Calculated values of the outward shift of the neighbours, maximum shift of a host atom and density of states near the Fermi level for 12 point defects in crystals that contain silver are collected in the table. The calculations used PBE in VASP.

| crystal | crystal structure | defect | mean outward shift of neighbours (Å) | max. shift of a host atom (Å) | DOS within 0.4 eV of the Fermi level (states/eV per atom) |
|---|---|---|---|---|---|
| LiCdAg2 | Heusler | Ag-on-Cd antisite, cell of 32 atoms | −0.03 | 0.032 | 0.31 |
| Al4Ni2AgRu | R-3m | Ru-on-Ni antisite, cell of 32 atoms | 0.00 | 0.045 | 0.34 |
| Ag3Sn | Pmmn | Ag-on-Sn antisite, cell of 32 atoms | −0.04 | 0.060 | 0.28 |
| Al3CuAg2 | P3m1 | Cu vacancy, cell of 23 atoms | −0.03 | 0.072 | 0.32 |
| AlAg | R-3m | Ag-on-Al antisite, cell of 32 atoms | 0.03 | 0.074 | 0.33 |
| AlNiCuAg | F-43m | Ag-on-Cu antisite, cell of 32 atoms | 0.08 | 0.077 | 0.41 |
| Ag2F | CdI2 type | Ag vacancy, cell of 26 atoms | 0.07 | 0.085 | 0.12 |
| Li2AgSn | F-43m | Ag vacancy, cell of 31 atoms | −0.09 | 0.104 | 0.30 |
| Al3NiAg2 | P4/mmm | Al-on-Ni antisite, cell of 24 atoms | 0.11 | 0.114 | 0.36 |
| Al2NiAgRu | I4mm | Al-on-Ru antisite, cell of 25 atoms | 0.07 | 0.143 | 0.41 |
| Li2Cd4AgAu | R3m | Li-on-Ag antisite, cell of 32 atoms | −0.02 | 0.370 | 0.32 |
| CuAgAs2S2 | Pmn2_1 | Cu-on-S antisite (next to 3 Ag and 1 As), cell of 24 atoms | −0.10 | 0.595 | 0.18 |

The Al-on-Ni antisite in Al3NiAg2 has the largest outward shift of the neighbours in the table, 0.11 Å, and the Cu-on-S antisite in CuAgAs2S2 the smallest, −0.10 Å. On the whole, the outward shift of the neighbours is larger where the density of states near the Fermi level is higher. Compare the Cu vacancy in Al3CuAg2 with the Ag vacancy in Ag2F. The density of states near the Fermi level of the Cu vacancy in Al3CuAg2 is higher (0.32 states/eV per atom against 0.12 states/eV per atom), while its outward shift of the neighbours is smaller (−0.03 Å against 0.07 Å).